For 10 crystals that contain niobium, we calculated band gaps with G0W0@PBE in VASP. The results are in the table. Before the calculations, the structures were relaxed with r2SCAN. The mean atomic mass was not computed. It is taken from each formula. Whether every crystal here can be made is not clear from these calculations. Some are hypothetical.

<table>
<tr><th>crystal</th><th>structure</th><th>band gap (eV)</th><th>mean atomic mass (u)</th></tr>
<tr><td>NbAl3</td><td>I4/mmm</td><td>0.0</td><td>43.46</td></tr>
<tr><td>Nb2SnO6</td><td>P-3m1</td><td>2.0</td><td>44.50</td></tr>
<tr><td>AgNbO3</td><td>cubic perovskite</td><td>2.4</td><td>49.75</td></tr>
<tr><td>NaNbO3</td><td>cubic perovskite</td><td>2.6</td><td>32.78</td></tr>
<tr><td>KNbO3</td><td>P4mm</td><td>2.8</td><td>36.00</td></tr>
<tr><td>YNbO4</td><td>P-4m2</td><td>2.8</td><td>40.97</td></tr>
<tr><td>Na2TaNbO6</td><td>Pmm2</td><td>3.6</td><td>41.58</td></tr>
<tr><td>Rb2TaNbO6</td><td>Pmm2</td><td>3.7</td><td>54.08</td></tr>
<tr><td>NaSrHfNbO6</td><td>F-43m</td><td>3.8</td><td>47.80</td></tr>
<tr><td>LiNbO3</td><td>R3c</td><td>5.1</td><td>29.57</td></tr>
</table>

The band gap and the mean atomic mass show no clear relation in this table. Of all crystals here, LiNbO3 has the largest band gap (5.1 eV) and NbAl3 the smallest band gap (0.0 eV).